Each row of the table below is one of 11 films that contain lithium. The columns give the mean nearest-neighbour distance and surface energy, which we calculated with rigid-ion Morse in LAMMPS.

| crystal | crystal structure | film | mean nearest-neighbour distance (Å) | surface energy (J/m²) |
|---|---|---|---|---|
| Li2SiO3(110) | Cmc2_1 | 13.7 Å | 1.685 | 1.831 |
| LiCuO(110) | I4/mmm | 18.1 Å | 1.895 | 0.316 |
| LiScO2(001) | P4_12_12 | 4.9 Å | 1.977 | 1.324 |
| LiAlO2(001) | P4_12_12 | 6.3 Å | 1.728 | 1.984 |
| CaLi2GeO4(100) | I-42m | 12.8 Å | 1.856 | 1.168 |
| Li2ZnGeO4(010) | C2/m | 5.8 Å | 1.854 | 1.712 |
| Li2MgZrO4(100) | I-4m2 | 6.3 Å | 2.055 | 1.362 |
| Li2ZrO3(010) | C2/c | 4.5 Å | 2.046 | 3.114 |
| LiFeO2(001) | I4_1/amd | 6.1 Å | 1.998 | 2.208 |
| Li2TiO3(010) | Immm | 7.9 Å | 1.940 | 1.235 |
| Li2O(111) | antifluorite | 10.6 Å | 1.995 | 0.650 |

The largest mean nearest-neighbour distance in the table belonged to Li2MgZrO4(100), with 2.055 Å, and the smallest to Li2SiO3(110), with 1.685 Å. We looked for a trend between the surface energy and the mean nearest-neighbour distance and did not find one in this table.